For 10 crystals of space group C222, the band gaps are given in the following table. The values were obtained from calculations with PBE in CP2K. A different method, LDA, had been used to relax the crystal structures before these calculations were made. Unlike the other values, the mean atomic mass is not a calculated result. It is taken from the formula.

| crystal | mean atomic mass (u) | band gap (eV) |
|---|---|---|
| TiSi2O6 | 22.23 | 4.346 |
| Si2GeO6 | 24.98 | 4.818 |
| ZrSi2O6 | 27.04 | 5.135 |
| Si2SnO6 | 30.10 | 3.632 |
| HfSi2O6 | 36.74 | 5.069 |
| HfTi3O8 | 37.51 | 2.316 |
| Lu2FeNi3B4C2 | 54.09 | 0.000 |
| WMo2Si6 | 60.47 | 0.000 |
| Ta4Al11Ni | 67.46 | 0.000 |
| W2MoSi6 | 70.24 | 0.000 |

It can be seen that band gap and mean atomic mass mostly run in opposite directions: the crystals with a larger band gap usually have a lower mean atomic mass. The trend does not hold everywhere. Compared with TiSi2O6, ZrSi2O6 has a larger band gap (5.135 eV against 4.346 eV), but its mean atomic mass is higher (27.04 u against 22.23 u).

If only the 6 crystals that contain oxygen are considered, a mean band gap of 4.219 eV is obtained, compared with 0.000 eV for the remaining crystals. The series TiSi2O6 4.346 eV, ZrSi2O6 5.135 eV, HfSi2O6 5.069 eV shows that moving one element down its group of the periodic table does not always shift the band gap the same way.